For 12 crystals that contain selenium we compute the band gaps with MS2, using VASP, and collect the results in the table below. Before these calculations, we relax the crystal structures with PBEsol. We derive the mean atomic mass from the formula alone, not from the calculations.

<table>
<tr><th>crystal</th><th>structure</th><th>band gap (eV)</th><th>mean atomic mass (u)</th></tr>
<tr><td>SrSe2C2N2</td><td>C2/c</td><td>3.659</td><td>42.5</td></tr>
<tr><td>Sb2Se5</td><td>Fdd2</td><td>1.359</td><td>91.2</td></tr>
<tr><td>Cd2SeS</td><td>P-4m2</td><td>1.151</td><td>84.0</td></tr>
<tr><td>Cd4Se3S</td><td>P-43m</td><td>1.048</td><td>89.8</td></tr>
<tr><td>BaTiSe3</td><td>P3m1</td><td>0.783</td><td>84.4</td></tr>
<tr><td>Hg3Pb3TeSe2S3</td><td>P31m</td><td>0.535</td><td>133.8</td></tr>
<tr><td>GePbSeS</td><td>Pmn2_1</td><td>0.431</td><td>97.7</td></tr>
<tr><td>MnWSeS</td><td>P3m1</td><td>0.000</td><td>87.5</td></tr>
<tr><td>MoSeO4</td><td>Cmmm</td><td>0.000</td><td>39.8</td></tr>
<tr><td>TaSbSe5</td><td>I4mm</td><td>0.000</td><td>99.7</td></tr>
<tr><td>MnBiSeS</td><td>P3m1</td><td>0.000</td><td>93.7</td></tr>
<tr><td>GaInSe3</td><td>R32</td><td>0.000</td><td>84.3</td></tr>
</table>

Knowing the mean atomic mass of a crystal in this table tells little about its band gap.